Crystals of space group C2/m and their formation energy, mean nearest-neighbour distance and density

Listed here are 12 crystals of space group C2/m together with their formation energy, mean nearest-neighbour distance and density. The calculations used PBEsol as implemented in VASP.

```json
[
  {"crystal": "Hf3Ti2WN6", "formation energy (eV/atom)": -1.642, "mean nearest-neighbour distance (Å)": 2.168, "density (g/cm³)": 11.866},
  {"crystal": "CaP3", "formation energy (eV/atom)": -0.679, "mean nearest-neighbour distance (Å)": 2.364, "density (g/cm³)": 2.869},
  {"crystal": "YSc2N3", "formation energy (eV/atom)": -1.974, "mean nearest-neighbour distance (Å)": 2.267, "density (g/cm³)": 4.995},
  {"crystal": "ZrNbO4", "formation energy (eV/atom)": -3.049, "mean nearest-neighbour distance (Å)": 2.009, "density (g/cm³)": 5.201},
  {"crystal": "ZrTaSi4", "formation energy (eV/atom)": -0.552, "mean nearest-neighbour distance (Å)": 2.529, "density (g/cm³)": 6.881},
  {"crystal": "VPt2Te2Se4", "formation energy (eV/atom)": -0.372, "mean nearest-neighbour distance (Å)": 2.544, "density (g/cm³)": 8.536},
  {"crystal": "Au3Pd2", "formation energy (eV/atom)": -0.080, "mean nearest-neighbour distance (Å)": 2.792, "density (g/cm³)": 16.731},
  {"crystal": "YScN2", "formation energy (eV/atom)": -1.922, "mean nearest-neighbour distance (Å)": 2.297, "density (g/cm³)": 5.248},
  {"crystal": "PdPtSi", "formation energy (eV/atom)": -0.721, "mean nearest-neighbour distance (Å)": 2.449, "density (g/cm³)": 12.006},
  {"crystal": "Ta4Co7Ag", "formation energy (eV/atom)": -0.074, "mean nearest-neighbour distance (Å)": 2.455, "density (g/cm³)": 13.457},
  {"crystal": "Ta3WO8", "formation energy (eV/atom)": -2.489, "mean nearest-neighbour distance (Å)": 2.001, "density (g/cm³)": 10.266},
  {"crystal": "CdBi2O6", "formation energy (eV/atom)": -0.857, "mean nearest-neighbour distance (Å)": 2.083, "density (g/cm³)": 7.733}
]
```

As a rule, the entries with a higher formation energy are also those with a larger mean nearest-neighbour distance. Compare Ta4Co7Ag with VPt2Te2Se4. Ta4Co7Ag has the higher formation energy, -0.074 eV/atom against -0.372 eV/atom, and still its mean nearest-neighbour distance of 2.455 Å is smaller than the 2.544 Å of VPt2Te2Se4. The tendency also fails for CdBi2O6 and YSc2N3. Although CdBi2O6 has the higher formation energy of the two (-0.857 eV/atom versus -1.974 eV/atom), its mean nearest-neighbour distance is smaller: 2.083 Å against 2.267 Å. The largest mean nearest-neighbour distance in the table belongs to Au3Pd2, at 2.792 Å, and the smallest to Ta3WO8, at 2.001 Å.